The values of maximum atomic spin moments in the table come from WC calculations in Elk on 7 crystals of three elements. Before these calculations, we relax the crystal structures with PBE. Unlike the other columns, the mean atomic mass depends only on the formula.

| crystal | structure | mean atomic mass (u) | max. spin moment of an atom (μB) |
|---|---|---|---|
| MnCdTe2 | P4/mmm | 105.64 | 4.32 |
| MnCdTe2 | Pmn2_1 | 105.64 | 4.33 |
| NdRh2As2 | P4/nmm | 99.98 | 3.23 |
| TaCrC2 | P4/mmm | 64.24 | 2.10 |
| GdNiSb | half-Heusler | 112.57 | 6.93 |
| Fe2SeS | C222 | 55.68 | 2.56 |
| Rb2MoCl6 | Fm-3m | 53.29 | 1.48 |

The table places GdNiSb at the top in maximum atomic spin moment, with 6.93 μB, and Rb2MoCl6 at the bottom, with 1.48 μB. Where the mean atomic mass is higher, the maximum atomic spin moment is usually larger too. TaCrC2 and Fe2SeS run against this tendency: TaCrC2 has the higher mean atomic mass of the two (64.24 u against 55.68 u), yet its maximum atomic spin moment, 2.10 μB, is smaller than that of Fe2SeS, 2.56 μB.